# Table of minimum direct gaps for crystals of three elements

N12-SX calculations in VASP 6.6.1 gave the minimum direct gaps listed here for 12 crystals of three elements. These calculations used structures relaxed previously with r2SCAN. The mean atomic mass was derived from the formula alone.

| crystal | structure | minimum direct gap (eV) | mean atomic mass (u) |
|---|---|---|---|
| PtSbAs | P2_13 | 0.986 | 131 |
| TlPbBr3 | R-3c | 3.140 | 130 |
| TlPbBr3 | Pnma | 3.664 | 130 |
| TlPbBr3 | I4/mcm | 2.704 | 130 |
| MgZn4Te5 | I-4m2 | 2.364 | 92 |
| MgHfSe3 | R-3 | 2.611 | 88 |
| TiRhAs | half-Heusler | 2.476 | 75 |
| CuSbS2 | Pnma | 1.647 | 62 |
| MgTiSe3 | R-3 | 1.472 | 62 |
| Mg2TeS | I-42d | 3.596 | 52 |
| MgZn4O5 | I-4m2 | 2.938 | 37 |
| Mg3BN3 | P4/mmm | 1.655 | 18 |

Across these crystals, the minimum direct gap showed no clear dependence on the mean atomic mass. The 3 crystals that contain lead had a mean minimum direct gap of 3.169 eV, the others one of 2.194 eV. The largest minimum direct gap was found for TlPbBr3 (Pnma), at 3.664 eV. The smallest minimum direct gap was that of PtSbAs, at 0.986 eV.